Crystals of space group R3m: mean nearest-neighbour distance and density

Below are 14 crystals of space group R3m with their mean nearest-neighbour distance and density, each calculated with r2SCAN+D3(BJ)-ATM using the unnamed code.

| crystal | mean nearest-neighbour distance (Å) | density (g/cm³) |
|---|---|---|
| Hg5Te4Se | 2.78 | 7.8 |
| Cd5Te4Se | 2.77 | 5.7 |
| Al2GaIn2Sb5 | 2.69 | 5.1 |
| Zn5Te4Se | 2.58 | 5.6 |
| GaInBiAs | 2.57 | 6.5 |
| Ga4In4Bi3SbAs4 | 2.56 | 6.3 |
| HfTi2Ta2Si5 | 2.55 | 7.6 |
| CdSnAsP | 2.53 | 5.2 |
| ZnAlSbSe | 2.50 | 4.7 |
| GaIn4P5 | 2.49 | 4.7 |
| ZnGaSbS | 2.43 | 5.0 |
| GaS | 2.33 | 3.9 |
| Be2PI | 2.18 | 3.5 |
| CuHClF | 1.54 | 2.9 |

The density is highest for Hg5Te4Se (7.8 g/cm³) and lowest for CuHClF (2.9 g/cm³). Crystals with a higher density mostly have a larger mean nearest-neighbour distance. HfTi2Ta2Si5 runs against this: its density is higher than that of Al2GaIn2Sb5 (7.6 g/cm³ against 5.1 g/cm³), but its mean nearest-neighbour distance is smaller (2.55 Å against 2.69 Å).